A table of mean nearest-neighbour distance, ionisation energy, band gap and surface energy for films that contain oxygen

We look at 8 films that contain oxygen in this table. The columns hold the mean nearest-neighbour distance, ionisation energy, band gap and surface energy. Every value was calculated with SIESTA 5.4.2 using RPBE.

| crystal | crystal structure | film | mean nearest-neighbour distance (Å) | ionisation energy (eV) | band gap (eV) | surface energy (J/m²) |
|---|---|---|---|---|---|---|
| SiO2(100) | rutile | 8.4 Å | 1.757 | 8.53 | 4.4 | 0.89 |
| SiGeO4(110) | I4_1md | 4.3 Å | 1.773 | 8.44 | 2.8 | 0.57 |
| ZnP2O6(001) | C2/c | 4.7 Å | 1.586 | 8.05 | 3.0 | 0.71 |
| GeO2(0001) | P3_221 | 5.8 Å | 1.746 | 7.99 | 1.8 | 1.36 |
| ZrSiO4(110) | I4_1/amd | 9.4 Å | 1.743 | 7.52 | 4.0 | 1.02 |
| TiO2(100) | P4_2/mnm | 6.9 Å | 1.892 | 7.35 | 2.0 | 0.59 |
| In2O3(10-11) | R-3c | 4.6 Å | 2.130 | 5.69 | 1.0 | 0.94 |
| Ta2O5(010) | Cmmm | 6.6 Å | 1.945 | 5.32 | 1.8 | 0.52 |

A rough rule holds in this set. A larger band gap tends to come with a higher ionisation energy. Treat it as a tendency only. Not every pair follows the trend. For ZrSiO4(110) the band gap is 4.0 eV and the ionisation energy is 7.52 eV. For SiGeO4(110) they are 2.8 eV and 8.44 eV. So ZrSiO4(110) has the larger band gap, but its ionisation energy is lower. Start with the extremes. SiO2(100) has the largest band gap in the table, at 4.4 eV. In2O3(10-11) has the smallest, at 1.0 eV. Split the table in two. The 3 crystals that contain silicon have a mean band gap of 3.7 eV. The others have a mean of 1.9 eV.